This table contains maximum shift of a host atom and defect formation energy of 14 point defects in crystals that contain silicon. The values come from PBEsol calculations run in VASP.

| crystal | crystal structure | defect | max. shift of a host atom (Å) | defect formation energy (eV) |
|---|---|---|---|---|
| ZrSiC2 | P3m1 | Zr vacancy (site 1 of 3), cell of 35 atoms | 0.26 | 7.08 |
| Pt4SiGe | C2/m | Pt-on-Si antisite, cell of 24 atoms | 0.41 | 3.72 |
| HfTi3Si4 | Pm | Ti vacancy (site 3 of 3), cell of 31 atoms | 0.12 | 3.47 |
| Si3Sn3N8 | Pm | Xe interstitial, cell of 29 atoms | 0.46 | 3.45 |
| Ca3SiO | Imma | Si vacancy, cell of 29 atoms | 0.26 | 3.31 |
| WMo3Si8 | C2/m | Si vacancy (site 4 of 4), cell of 35 atoms | 0.10 | 3.19 |
| Co2NiSi6 | P-3m1 | Si-on-Co antisite, cell of 36 atoms | 0.15 | 3.13 |
| Si14GeC | P-4m2 | Si vacancy (site 3 of 4), cell of 31 atoms | 0.59 | 2.80 |
| Si3GeSnC3 | Cm | Ge vacancy, cell of 31 atoms | 0.34 | 1.45 |
| Si7Sn | Cmm2 | Cu interstitial, cell of 25 atoms | 0.34 | 1.03 |
| WSiC2 | P6_3mc | Si-on-C antisite (next to 1 Si and 3 W), cell of 32 atoms | 0.67 | 0.95 |
| Si4GeSn3 | P-43m | Si-on-Ge antisite, cell of 32 atoms | 0.04 | 0.03 |
| In2SiGeO7 | Cm | Li interstitial, cell of 34 atoms | 0.31 | −0.68 |
| SiGeSn2O8 | P2/m | Si-on-Ge antisite, cell of 48 atoms | 0.09 | −2.63 |

Defect formation energy and maximum shift of a host atom show no consistent connection in these data. The defect formation energy ranges from −2.63 eV for the Si-on-Ge antisite in SiGeSn2O8 to 7.08 eV for the Zr vacancy in ZrSiC2.

Of the crystals listed, 3 contain oxygen. Their mean defect formation energy is 0.00 eV, against 2.75 eV for the others. With almost equal defect formation energy values, 3.47 eV for the Ti vacancy in HfTi3Si4 and 3.45 eV for the Xe interstitial in Si3Sn3N8, the two differ clearly in maximum shift of a host atom: 0.12 Å against 0.46 Å. All defects considered are neutral. Their energies are given for atoms exchanged with the pure elements.